### Results for films with (010) faces that contain sulfur: mean nearest-neighbour distance, electron affinity, band gap and surface energy

For 9 films with (010) faces that contain sulfur, the table gives the mean nearest-neighbour distance, electron affinity, band gap and surface energy. The values come from calculations with PBEsol, carried out in the unnamed plane-wave code.

| crystal | crystal structure | film | mean nearest-neighbour distance (Å) | electron affinity (eV) | band gap (eV) | surface energy (J/m²) |
|---|---|---|---|---|---|---|
| Sc2TeS2(010) | Immm | 12.6 Å | 2.56 | 4.411 | 0.89 | 0.43 |
| Pb3Se2S(010) | Immm | 12.1 Å | 2.83 | 3.538 | 0.91 | 0.22 |
| SrSnS2(010) | P2_1/c | 17.5 Å | 2.69 | 2.509 | 1.29 | 0.29 |
| Li3AlGa2Se3S3(010) | Cm | 5.5 Å | 2.35 | 3.494 | 1.54 | 0.51 |
| SrSnS3(010) | Pnma | 5.8 Å | 2.52 | 4.556 | 1.58 | 0.55 |
| K4HfCS6(010) | Imm2 | 11.3 Å | 2.37 | 3.186 | 1.73 | 0.22 |
| CdSbS2Br(010) | C2/m | 7.8 Å | 2.54 | 4.287 | 1.83 | 0.30 |
| BaSrZn2S2O2(010) | Amm2 | 9.6 Å | 2.19 | 2.721 | 1.97 | 0.81 |
| Mg2CdSeS2(010) | Cmc2_1 | 10.7 Å | 2.43 | 3.852 | 2.35 | 0.49 |

The band gap ranges from 0.89 eV for Sc2TeS2(010) to 2.35 eV for Mg2CdSeS2(010). The mean nearest-neighbour distance mostly falls as the band gap rises. Compare CdSbS2Br(010) with Li3AlGa2Se3S3(010). The band gap is 1.83 eV for CdSbS2Br(010) and 1.54 eV for Li3AlGa2Se3S3(010). The mean nearest-neighbour distance, however, is 2.54 Å for CdSbS2Br(010) and 2.35 Å for Li3AlGa2Se3S3(010), so it is larger for CdSbS2Br(010).